# Results for crystals of three elements, shear modulus, elastic constant C44, longitudinal speed of sound and volume per atom

Here are calculated values for 6 crystals of three elements, covering shear modulus, elastic constant C44, longitudinal speed of sound and volume per atom, obtained with r2SCAN using GPAW 26.7.0.

```
crystal                     shear modulus (GPa)  C44 (GPa)  longitudinal speed of sound (km/s)  volume per atom (Å³)
ZrCoAs (half-Heusler)                        91      84.08                                6.11                16.305
TiFeTe (half-Heusler)                        84      70.58                                5.91                16.653
Li2CuPb (F-43m)                              29      48.62                                3.52                16.395
KSnAs (P6_3mc)                               19      17.43                                3.65                31.507
ZnCd2Te3 (P3m1)                              17      14.57                                3.38                32.710
CsHgCl3 (cubic perovskite)                   13      11.26                                3.29                30.334
```

There is a general tendency for the volume per atom to be smaller where the shear modulus is higher, with some exceptions. The trend breaks for TiFeTe relative to Li2CuPb, where a higher shear modulus (84 GPa rather than 29 GPa) comes with a volume per atom that is larger, namely 16.653 Å³ rather than 16.395 Å³. Of all the entries, ZnCd2Te3 shows the largest volume per atom (32.710 Å³) and ZrCoAs the smallest (16.305 Å³).